Table of volume per atom, density of states near the Fermi level, formation energy and density for crystals that contain ruthenium

The following 6 crystals that contain ruthenium were calculated with BLYP in SIESTA, and the table gives their volume per atom, density of states near the Fermi level, formation energy and density.

```
crystal,structure,volume per atom (Å³),DOS within 0.2 eV of the Fermi level (states/eV per atom),formation energy (eV/atom),density (g/cm³)
Ta2Ru3MoSi3,Amm2,15.311,0.77,-0.371,10.19
CoRu3,Pmm2,13.696,1.12,0.074,10.98
ZrRuC,P-62m,13.382,0.51,-0.339,8.45
CoRu,CsCl type,13.169,2.06,0.325,10.09
CoRu,NiAs type,13.059,1.46,0.182,10.17
VRuO4,Cmmm,10.642,0.71,-1.845,5.62
```

In this table the volume per atom is largest for Ta2Ru3MoSi3 and smallest for VRuO4, with values of 15.311 Å³ and 10.642 Å³. In general, the density is higher where the volume per atom is larger. The relation is a tendency, not a rule. ZrRuC and CoRu (NiAs type) do not follow this tendency. ZrRuC has the larger volume per atom (13.382 Å³ against 13.059 Å³), but its density (8.45 g/cm³) is lower than that of CoRu (NiAs type) (10.17 g/cm³). The relation used is density = mean atomic mass / volume per atom. With u and Å³ as units, the conversion factor to g/cm³ is 1.6605.